## Exercise: linear thermal expansion coefficient at 300 K and elastic constant C13 across crystals of space group I-4m2

The table below lists the calculated linear thermal expansion coefficient at 300 K and elastic constant C13 of 11 crystals of space group I-4m2, obtained with PBEsol in Quantum ESPRESSO 7.5.

```
crystal	linear thermal expansion at 300 K (×10⁻⁶/K)	C13 (GPa)
AlIn2As3	4.6	47.72
Al2GaN3	3.3	155.76
AlGa2As3	5.3	51.55
B3AsN2	3.4	132.76
TiSi2C3	2.3	139.45
Al3As2P	3.6	58.09
ScAl2N3	3.3	148.81
B3PN2	2.7	143.46
Al3As2N	4.8	72.82
Al3SbAs2	4.0	48.96
AlIn2P3	4.0	56.64
```

At the top of the range stands AlGa2As3, with a linear thermal expansion coefficient at 300 K of 5.3 ×10⁻⁶/K. At the bottom stands TiSi2C3, with 2.3 ×10⁻⁶/K. As a rule, though not without exceptions, a higher elastic constant C13 goes with a smaller linear thermal expansion coefficient at 300 K in this table.

Al2GaN3 runs against this trend. Its elastic constant C13 is higher than that of TiSi2C3 (155.76 GPa against 139.45 GPa), yet its linear thermal expansion coefficient at 300 K is larger (3.3 ×10⁻⁶/K against 2.3 ×10⁻⁶/K). Turning to Al3As2N and Al3SbAs2, we meet another exception. The elastic constant C13 is higher for Al3As2N (72.82 GPa) than for Al3SbAs2 (48.96 GPa), yet the linear thermal expansion coefficient at 300 K of Al3As2N is larger, at 4.8 ×10⁻⁶/K compared with 4.0 ×10⁻⁶/K for Al3SbAs2.